**Films that contain bismuth: work function and density of states near the Fermi level**

The following table gives work function and density of states near the Fermi level for each of 11 films that contain bismuth, as calculated at the PBEsol level in VASP. The crystal structures used here had been relaxed beforehand with PBE.

| crystal | crystal structure | film | work function (eV) | DOS within 0.2 eV of the Fermi level (states/eV per atom) |
|---|---|---|---|---|
| Fe2CuAuBi2(001) | – | 8 Å, Bi at the surface | 3.905 | 1.12 |
| SnBi(11-20) | – | 9 Å, Sn at the surface | 4.232 | 0.64 |
| NiPdBi2(11-20) | P-3m1 | 8.5 Å | 4.396 | 0.63 |
| In3Bi2(0001) | – | 14 Å, Bi at the surface | 4.001 | 0.61 |
| In2Bi3(11-20) | – | 12 Å, In at the surface | 3.818 | 0.60 |
| CuAuSnBi(11-20) | P3m1 | 6.7 Å | 4.525 | 0.53 |
| NiBi2(001) | C2/m | 21.8 Å | 4.086 | 0.52 |
| CuAuSn4Bi4(100) | C2 | 13.2 Å | 4.157 | 0.45 |
| GeBi(11-20) | – | 9 Å, Ge at the surface | 4.385 | 0.39 |
| Tl2BiAs(110) | – | 9 Å, Bi at the surface | 4.021 | 0.17 |
| LuBi(001) | rock salt | 15.5 Å | 4.060 | 0.14 |

The work function ranges from 3.818 eV for In2Bi3(11-20) to 4.525 eV for CuAuSnBi(11-20). In this table, the density of states near the Fermi level and the work function show no clear relation to each other. If the table is split into the 3 crystals that contain tin and the remainder, the mean work function is 4.305 eV in the first group and 4.084 eV in the second.